### Films that contain aluminium: work function, mean nearest-neighbour distance and surface energy

The following table contains calculated work function, mean nearest-neighbour distance and surface energy for 6 films that contain aluminium. The calculations used PBEsol as implemented in the unnamed code.

```
crystal            crystal structure   film  work function (eV)  mean nearest-neighbour distance (Å)  surface energy (J/m²)
TiAl4Co(010)                    Amm2  7.8 Å                4.34                                2.497                  1.699
Al6NiCuPt2(11-20)               P3m1  4.1 Å                4.69                                2.481                  1.596
AlSb(010)                         Cm  9.6 Å                4.32                                2.695                  0.394
Al5Co2NiIr2(110)                P2/m  7.9 Å                4.48                                2.422                  2.795
Al4CoNiRu2(100)               I4/mmm  4.2 Å                4.84                                2.447                  2.445
TiAlCoRu(110)                  F-43m  8.3 Å                4.58                                2.463                  2.720
```

The largest and smallest values of the mean nearest-neighbour distance are those of AlSb(010) (2.695 Å) and Al5Co2NiIr2(110) (2.422 Å). The surface energy tends to fall as the mean nearest-neighbour distance rises across the table. Contrary to this tendency, the surface energy of TiAl4Co(010) (1.699 J/m²) is higher than that of Al6NiCuPt2(11-20) (1.596 J/m²), even though the mean nearest-neighbour distance of TiAl4Co(010) (2.497 Å) is larger than that of Al6NiCuPt2(11-20) (2.481 Å).